For 11 crystals with the zinc-blende structure I computed the density, transverse speed of sound, Poisson's ratio and maximum zone-centre phonon frequency without LO shift with GFN1-xTB in tblite 0.8.0. The table gives the results.

<table>
<tr><th>crystal</th><th>density (g/cm³)</th><th>transverse speed of sound (km/s)</th><th>Poisson's ratio</th><th>max. phonon at Γ, no LO shift (cm⁻¹)</th></tr>
<tr><td>BAs</td><td>5.5</td><td>4.865</td><td>0.1789</td><td>702.89</td></tr>
<tr><td>CuBr</td><td>4.9</td><td>1.553</td><td>0.3933</td><td>168.58</td></tr>
<tr><td>GeC</td><td>5.7</td><td>4.379</td><td>0.2217</td><td>600.19</td></tr>
<tr><td>SiSn</td><td>4.4</td><td>2.323</td><td>0.3331</td><td>360.56</td></tr>
<tr><td>BP</td><td>2.9</td><td>6.824</td><td>0.1753</td><td>783.04</td></tr>
<tr><td>GeSn</td><td>5.6</td><td>1.996</td><td>0.3454</td><td>228.81</td></tr>
<tr><td>BN</td><td>3.5</td><td>10.135</td><td>0.1473</td><td>1006.56</td></tr>
<tr><td>SiGe</td><td>3.6</td><td>3.299</td><td>0.2804</td><td>332.01</td></tr>
<tr><td>BeSe</td><td>4.3</td><td>4.019</td><td>0.1873</td><td>553.27</td></tr>
<tr><td>AlAs</td><td>3.9</td><td>2.657</td><td>0.3187</td><td>337.55</td></tr>
<tr><td>CuCl</td><td>3.9</td><td>1.794</td><td>0.4010</td><td>217.72</td></tr>
</table>

The transverse speed of sound and the Poisson's ratio tend to run against each other: a higher transverse speed of sound mostly comes with a lower Poisson's ratio. An exception to this tendency: GeC has a transverse speed of sound of 4.379 km/s, above the 4.019 km/s of BeSe, but its Poisson's ratio (0.2217) is higher than that of BeSe (0.1873). The highest transverse speed of sound I found is that of BN (10.135 km/s). The lowest transverse speed of sound is that of CuBr (1.553 km/s). In the series BN 10.135 km/s, BP 6.824 km/s, BAs 4.865 km/s, where one element moves down a group, the transverse speed of sound falls at each step.